**Minimum direct gaps, computed for crystals that contain oxygen**

This table contains 7 crystals that contain oxygen with their minimum direct gaps, calculated with mBJ+SOC in VASP. Input structures: relaxed with HSE06. The mean atomic mass is not a calculated result. It follows from the chemical formula.

```
crystal         structure  minimum direct gap (eV)  mean atomic mass (u)
CO2                 I-42d                     10.6                 14.67
GeO2                I-42d                      6.8                 34.88
SnO2                I-42d                      4.7                 50.24
NaTaO3   cubic perovskite                      4.4                 50.39
LiTaO3   cubic perovskite                      4.4                 47.18
KTaO3    cubic perovskite                      4.0                 53.61
TaAgO3   cubic perovskite                      2.6                 67.36
```

A larger minimum direct gap mostly goes with a lower mean atomic mass. One exception: minimum direct gap is 4.7 eV for SnO2 and 4.4 eV for LiTaO3, while mean atomic mass is 50.24 u for SnO2 and 47.18 u for LiTaO3, so the mean atomic mass of SnO2 is higher despite its larger minimum direct gap. For the 4 entries that contain tantalum, the mean minimum direct gap is 3.9 eV. It is 7.4 eV for all other entries.